## Calculated formation energy, maximum zone-centre phonon frequency without LO shift and volume per atom of crystals that contain carbon

The formation energy, maximum zone-centre phonon frequency without LO shift and volume per atom of 9 crystals that contain carbon were calculated with PET-OMAD-S by means of UPET 0.3.1. The values are reported in the table below.

```
crystal	structure	formation energy (eV/atom)	max. phonon at Γ, no LO shift (cm⁻¹)	volume per atom (Å³)
Sc4TeSeC2	R3m	-0.54	672	21.6
Sn2CS	P6_3/mmc	0.45	289	17.7
Si3Ge2SnC2	Cmm2	0.36	736	16.3
TiNbC	P3m1	-0.64	630	13.3
HfW3C2	P6_3/mmc	0.07	674	13.2
Ta5C6	P6_3/mcm	-0.22	750	11.6
TaNbC2	P4/nmm	-0.66	622	11.0
HfTa2V2C5	Immm	-0.66	697	10.3
TaVCN	P31m	-0.80	689	9.8
```

Of all entries, the volume per atom of Sc4TeSeC2 is the largest, with 21.6 Å³. The volume per atom of TaVCN is the smallest, with 9.8 Å³. As a rule, though not without exceptions, the crystals with the higher formation energies are also those with the larger volumes per atom. The tendency does not hold for Si3Ge2SnC2 and Sc4TeSeC2. Here Si3Ge2SnC2 has the higher formation energy (0.36 eV/atom, against -0.54 eV/atom for Sc4TeSeC2), but its volume per atom, 16.3 Å³, is smaller than the 21.6 Å³ found for Sc4TeSeC2.